## Net spin moment per atom and formation energy of crystals of space group P-3m1

Here we list net spin moment per atom and formation energy for 6 crystals of space group P-3m1. The calculations used PBE and were run in SIESTA 5.4.2. Mean atomic mass comes from the chemical formula, not from the calculations.

```
crystal    net moment per atom (μB)  formation energy (eV/atom)  mean atomic mass (u)
Co2Pd                           1.3                        0.08                  74.8
Ni2Pd                           0.6                        0.07                  74.6
CrMoN2                          0.1                       −0.62                  44.0
NaLiNi4O6                       0.5                       −1.07                  30.1
NaVS2                           0.5                       −1.11                  34.5
Y3Ti2AlO9                       0.1                       −3.11                  35.6
```

Crystals with a higher mean atomic mass mostly have a higher formation energy as well. There are exceptions. One exception is Y3Ti2AlO9. It has a higher mean atomic mass than NaLiNi4O6 (35.6 u against 30.1 u), but its formation energy is lower (−3.11 eV/atom against −1.07 eV/atom). The formation energy is highest for Co2Pd and lowest for Y3Ti2AlO9. The values are 0.08 eV/atom and −3.11 eV/atom.